For 14 tin-doped crystals we calculated distance to the site's neighbours and substitution energy with SevenNet-l3i5+D3(BJ), using SevenNet, and collected the results in the table.

```
crystal     crystal structure                                                                defect  mean distance to neighbours (Å)  substitution energy (eV)
LuSc2N3                  Immm                                            Sn-doped, cell of 30 atoms                            2.260                      4.23
Ta3N5                    Cmcm                                            Sn-doped, cell of 48 atoms                            2.169                      3.90
LiInI2Br2                P2/m                                            Sn-doped, cell of 24 atoms                            2.854                      0.48
CaP                     P-62m                                            Sn-doped, cell of 36 atoms                            2.449                      1.59
ScGaIn2O6                  R3                                            Sn-doped, cell of 40 atoms                            2.148                      0.52
InSe                      R3m                                            Sn-doped, cell of 28 atoms                            2.713                      0.27
LaLuY2O6                 P3m1                                            Sn-doped, cell of 40 atoms                            2.415                      6.06
Ga2InN3                P6_3mc                                            Sn-doped, cell of 36 atoms                            2.115                      1.42
GaInSe2                P6_3mc  Sn-doped, −1.5% biaxial strain in the (0001) plane, cell of 32 atoms                            2.708                      0.38
Zn2CuAs2O8                P-1                                            Sn-doped, cell of 26 atoms                            1.990                      0.99
Sb2Se3                      –                                     Sn-doped, sheet, cell of 35 atoms                            2.924                     −0.37
Ga3InAs4                  R3m                                            Sn-doped, cell of 48 atoms                            2.625                      0.93
AlGa3Sb4                  R3m                                            Sn-doped, cell of 32 atoms                            2.816                      0.52
InS                  P6_3/mmc                                            Sn-doped, cell of 32 atoms                            2.639                      0.22
```

Sn-doped LaLuY2O6 tops the table in substitution energy with 6.06 eV, while Sn-doped Sb2Se3 comes last with −0.37 eV. In most pairs, the crystal with the larger distance to the site's neighbours has the lower substitution energy. The tendency does not hold for Sn-doped LaLuY2O6 and Sn-doped Zn2CuAs2O8. The distance to the site's neighbours of Sn-doped LaLuY2O6 is larger, at 2.415 Å against 1.990 Å, but its substitution energy is higher: 6.06 eV against 0.99 eV. A close match in distance to the site's neighbours does not mean a close substitution energy: Sn-doped Ta3N5 (2.169 Å, 3.90 eV) and Sn-doped ScGaIn2O6 (2.148 Å, 0.52 eV) show this. Of the crystals in the table, 3 contain nitrogen. Their mean substitution energy is 3.18 eV, and that of the others is 1.05 eV.

Defects are neutral throughout, and each energy is for atoms exchanged with the pure elements.